Table: distance to the site's neighbours, change in volume per atom and substitution energy of point defects in crystals that contain tin

Calculations with PBE in VASP 6.6.1 gave the distance to the site's neighbours, change in volume per atom and substitution energy listed here. The table holds 9 point defects in crystals that contain tin.

| crystal | crystal structure | defect | mean distance to neighbours (Å) | change in volume (%) | substitution energy (eV) |
|---|---|---|---|---|---|
| TiSnO4 | I-4m2 | Ta-doped, cell of 30 atoms | 1.9940 | -0.4 | -3.8 |
| Cu4SnN4 | P-43m | C-doped, cell of 36 atoms | 2.0513 | 0.1 | 1.1 |
| SrSnN2 | P4/nmm | Nb-doped, cell of 32 atoms | 2.0761 | -0.2 | -3.0 |
| SiSnC2 | R3m | Al-doped, cell of 28 atoms | 2.0846 | 0.8 | 0.6 |
| Zr2SnC | P6_3/mmc | B-doped, cell of 32 atoms | 2.3562 | 0.8 | 0.7 |
| Zn2HgSn3P6 | P-4m2 | Nb-doped, cell of 24 atoms | 2.4254 | -1.0 | 0.4 |
| AuSn2 | Pbca | Sb-doped, cell of 24 atoms | 2.8673 | 0.0 | 0.1 |
| Mg2SnPb3S6 | P3m1 | Sb-doped, cell of 36 atoms | 3.0513 | 1.0 | 2.2 |
| NaAgSn | P6_3/mmc | Al-doped, cell of 36 atoms | 3.0858 | -1.3 | 0.5 |

The substitution energy ranges from -3.8 eV for Ta-doped TiSnO4 to 2.2 eV for Sb-doped Mg2SnPb3S6. Sort the crystals by substitution energy. The change in volume per atom then mostly rises along the list. So a higher substitution energy tends to go with a larger change in volume per atom. Compare Al-doped NaAgSn with Nb-doped SrSnN2. Al-doped NaAgSn has the higher substitution energy: 0.5 eV against -3.0 eV. Its change in volume per atom is smaller, though: -1.3 % against -0.2 %.